### Computed mean nearest-neighbour distance and density for crystals that contain rhodium

This table brings together 9 crystals that contain rhodium and their mean nearest-neighbour distance and density. The numbers come from r2SCAN calculations run in VASP. The mean atomic mass is not a result of the calculations. It follows directly from the formula.

\begin{tabular}{lrrr}
\hline
crystal & mean nearest-neighbour distance (Å) & mean atomic mass (u) & density (g/cm³) \\
\hline
Al3Co2Rh (P-3m1) & 2.457 & 50.29 & 7.0 \\
YRh2Ge2 (I4/mmm) & 2.587 & 88.00 & 8.4 \\
VRh (P4/mmm) & 2.647 & 76.93 & 9.5 \\
Al3RhN (Pm-3m) & 2.121 & 39.57 & 5.5 \\
TiAlRhRu (P4mm) & 2.609 & 69.71 & 8.3 \\
Ti2Al2RhRu3 (P4/mmm) & 2.586 & 69.48 & 8.3 \\
VRh12Sb3 (Im-3m) & 2.704 & 103.20 & 11.6 \\
BaRh2Bi2 (I4/mmm) & 2.876 & 152.22 & 9.5 \\
NbRhO4 (I4\_1md) & 1.963 & 43.30 & 6.4 \\
\hline
\end{tabular}

The mean atomic mass and the density mostly go up together in this table: a higher mean atomic mass usually comes with a higher density. Not all crystals follow this pattern. The mean atomic mass is higher for YRh2Ge2 (88.00 u) than for VRh (76.93 u), whereas the density of YRh2Ge2 (8.4 g/cm³) is lower than that of VRh (9.5 g/cm³). YRh2Ge2 is less dense than VRh even though its atoms are heavier. The reason is that they take up more room: the volume per atom is 17.4 Å³ for YRh2Ge2 against 13.4 Å³ for VRh. Since density is the mean atomic mass divided by the volume per atom, the extra room more than makes up for the extra mass. On average, the density is 7.3 g/cm³ for the 4 crystals that contain aluminium and 9.1 g/cm³ for the rest.